# Results for point defects in crystals that contain phosphorus: maximum shift of a host atom and defect formation energy

For 13 point defects in crystals that contain phosphorus, we calculated the maximum shift of a host atom and defect formation energy with SevenNet-l3i5, using SevenNet. The results are collected in the following table.

| crystal | crystal structure | defect | max. shift of a host atom (Å) | defect formation energy (eV) |
|---|---|---|---|---|
| AlGa2In3P6 | P3m1 | Al-on-In antisite (site 3 of 3), cell of 36 atoms | 0.162 | −0.959 |
| HfRuP | P-62m | O interstitial, cell of 28 atoms | 0.799 | −0.704 |
| In4SbP3 | P-43m | P-on-Sb antisite, cell of 32 atoms | 0.189 | −0.193 |
| Al2In2AsP3 | Pm | P-on-As antisite, cell of 32 atoms | 0.076 | −0.179 |
| NiMoP2 | P-3m1 | Ni-on-Mo antisite, +0.8% biaxial strain in the (0001) plane, cell of 36 atoms | 0.272 | 0.153 |
| AlIn2P2N | P3m1 | N-on-P antisite (next to 1 Al and 3 In), cell of 24 atoms | 0.382 | 0.323 |
| AlP | wurtzite | P-on-Al antisite, cell of 48 atoms | 0.043 | 0.487 |
| AlGa3PN3 | P3m1 | Al vacancy, cell of 31 atoms | 0.332 | 1.037 |
| In2AsP | Pmm2 | As vacancy (site 3 of 3), cell of 23 atoms | 0.914 | 2.234 |
| GaP | zinc blende | Ga interstitial, cell of 33 atoms | 0.114 | 2.417 |
| Ni2P | P-62m | P-on-Ni antisite (11-fold site), cell of 27 atoms | 0.386 | 3.577 |
| Al4AsP3 | Amm2 | P vacancy (site 2 of 2), cell of 31 atoms | 0.439 | 4.074 |
| B6PN5 | R3 | P-on-B antisite (site 1 of 4), cell of 48 atoms | 0.125 | 4.508 |

Knowing the maximum shift of a host atom of a crystal here does not tell you much about its defect formation energy. Of all crystals here, the Al-on-In antisite in AlGa2In3P6 comes out with the lowest defect formation energy, −0.959 eV. At the other end is the P-on-B antisite in B6PN5, with 4.508 eV. The N-on-P antisite in AlIn2P2N has a maximum shift of a host atom of 0.382 Å and the P-on-Ni antisite in Ni2P one of 0.386 Å, nearly the same. The defect formation energy, however, comes out as 0.323 eV for the N-on-P antisite in AlIn2P2N and 3.577 eV for the P-on-Ni antisite in Ni2P. The defects are neutral, and their energies are given for atoms exchanged with the pure elements.